### Results for single layers: mean nearest-neighbour distance and energy above the bulk

Listed here are mean nearest-neighbour distance and energy above the bulk for 16 single layers. They were obtained from calculations with VASP at the PBE+D3(BJ) level.

```
crystal     mean nearest-neighbour distance (Å)  energy above the bulk (J/m²)
Zn2In2S5                                   2.39                          0.83
GaInS2                                     2.44                          0.29
ZrHfTaSe6                                  2.63                          0.50
Ga4Te2SeS                                  2.47                          0.30
Cd2AsBr                                    2.65                          0.28
TiBrO                                      2.18                          0.33
LuTaSe2S2                                  2.53                          0.44
ZrHfSeS5                                   2.38                          0.39
ZrHfTeSe3                                  2.70                          0.44
Zr2TeSeS2                                  2.63                          0.42
GeSnSe4                                    2.61                          0.38
HfTiSe4                                    2.59                          0.48
ZrHfTeS3                                   2.59                          0.39
TaTeS                                      2.58                          0.63
TaMo2SeS5                                  2.43                          0.59
ZnSiGe2Te2                                 2.51                          0.62
```

Sorting the crystals by energy above the bulk gives no systematic ordering of the mean nearest-neighbour distance.